Results for crystals that contain scandium: densities of states near the Fermi level

The table lists the densities of states near the Fermi level of 10 crystals that contain scandium, calculated with r2SCAN in VASP 6.6.1. Relaxation of the structures was done separately, with LDA, before the present calculations. The mean atomic mass follows directly from each formula and is not a calculated quantity.

| crystal | structure | DOS within 0.2 eV of the Fermi level (states/eV per atom) | mean atomic mass (u) |
|---|---|---|---|
| Sc2VN3 | P-3m1 | 0.259 | 30.48 |
| Sc3Ga3In2 | P-6m2 | 0.683 | 71.71 |
| KSc3VP4 | P-43m | 0.835 | 38.76 |
| LaSc3B | Pm-3m | 1.317 | 56.92 |
| LaScTiAlO6 | R3 | 0.519 | 35.47 |
| Sc2HfFe | P4/mmm | 0.915 | 81.06 |
| Sc2Ni2Sn | P4/mbm | 0.629 | 65.20 |
| Sc2Te2Se | I-4m2 | 0.204 | 84.82 |
| ScRuGe | P-62m | 0.248 | 72.89 |
| Sc2ZrAs2Se2 | Pmmm | 0.347 | 69.85 |

The density of states near the Fermi level ranges from 0.204 states/eV per atom for Sc2Te2Se to 1.317 states/eV per atom for LaSc3B. Sorting by density of states near the Fermi level gives no consistent order in mean atomic mass.